### Calculated maximum atomic spin moment and gap between filled and empty levels for a set of point defects in crystals that contain carbon

For 9 point defects in crystals that contain carbon, the maximum atomic spin moment and gap between filled and empty levels were computed with r2SCAN in the unnamed plane-wave code. The table shows them.

```json
[
  {"crystal": "B4C", "crystal structure": "R-3m", "defect": "B vacancy (next to 6 B), cell of 59 atoms", "max. spin moment of an atom (μB)": 0.08, "gap between filled and empty levels (eV)": 0.10},
  {"crystal": "Hf2CN4", "crystal structure": "P-3m1", "defect": "Bi-doped, cell of 28 atoms", "max. spin moment of an atom (μB)": 0.15, "gap between filled and empty levels (eV)": 0.05},
  {"crystal": "CaC2", "crystal structure": "C2/m", "defect": "B-doped, cell of 24 atoms", "max. spin moment of an atom (μB)": 0.18, "gap between filled and empty levels (eV)": 1.10},
  {"crystal": "CsCSN", "crystal structure": "Pnma", "defect": "B-doped, cell of 32 atoms", "max. spin moment of an atom (μB)": 0.29, "gap between filled and empty levels (eV)": 0.80},
  {"crystal": "C", "crystal structure": "–", "defect": "3.12% Li, sheet", "max. spin moment of an atom (μB)": 0.31, "gap between filled and empty levels (eV)": 0.44},
  {"crystal": "LiH3C3N3ClO3", "crystal structure": "R3m", "defect": "S-doped, cell of 56 atoms", "max. spin moment of an atom (μB)": 0.52, "gap between filled and empty levels (eV)": 1.00},
  {"crystal": "GeC", "crystal structure": "wurtzite", "defect": "Co-doped, cell of 48 atoms", "max. spin moment of an atom (μB)": 0.79, "gap between filled and empty levels (eV)": 0.29},
  {"crystal": "ZnCdC2O6", "crystal structure": "R-3", "defect": "C vacancy, cell of 39 atoms", "max. spin moment of an atom (μB)": 1.13, "gap between filled and empty levels (eV)": 0.00},
  {"crystal": "LaCO", "crystal structure": "C2/m", "defect": "Gd-doped, cell of 24 atoms", "max. spin moment of an atom (μB)": 6.93, "gap between filled and empty levels (eV)": 3.33}
]
```

I see no clear link between the maximum atomic spin moment and the gap between filled and empty levels here. Gd-doped LaCO has the largest maximum atomic spin moment in the table (6.93 μB). The smallest maximum atomic spin moment belongs to the B vacancy in B4C (0.08 μB). The 3 crystals that contain oxygen have a mean maximum atomic spin moment of 2.86 μB. For the others the mean is 0.30 μB.